## Calculated linear thermal expansion coefficient at 300 K and Poisson's ratio of crystals of two elements

We calculated the linear thermal expansion coefficient at 300 K and Poisson's ratio of 10 crystals of two elements. The calculations used PET-OMAD-S and were run in UPET.

```
crystal              linear thermal expansion at 300 K (×10⁻⁶/K)  Poisson's ratio
Si7Ge (P3m1)                                                 2.6            0.256
MoSb (WC type)                                               6.5            0.288
CaPt5 (P6/mmm)                                               7.8            0.301
Ta2Si (I4/mcm)                                               7.9            0.295
Nb7Au (Im-3m)                                                8.3            0.359
In2S3 (Cc)                                                   8.4            0.256
CuIr (WC type)                                               9.9            0.329
AlPt (P2_13)                                                10.4            0.328
BePd (CsCl type)                                            11.8            0.331
SrRh2 (cubic Laves)                                         12.0            0.344
```

The linear thermal expansion coefficient at 300 K and the Poisson's ratio tend to rise together. A larger linear thermal expansion coefficient at 300 K usually comes with a higher Poisson's ratio. Compare In2S3 with CaPt5. The linear thermal expansion coefficient at 300 K is 8.4 ×10⁻⁶/K for In2S3 and 7.8 ×10⁻⁶/K for CaPt5. The Poisson's ratio is 0.256 for In2S3 and 0.301 for CaPt5, so it is lower for the crystal with the larger linear thermal expansion coefficient at 300 K.

The largest linear thermal expansion coefficient at 300 K belongs to SrRh2, at 12.0 ×10⁻⁶/K. The smallest belongs to Si7Ge, at 2.6 ×10⁻⁶/K. Nb7Au and In2S3 have nearly the same linear thermal expansion coefficient at 300 K, 8.3 ×10⁻⁶/K and 8.4 ×10⁻⁶/K. Their Poisson's ratios differ clearly, with 0.359 against 0.256.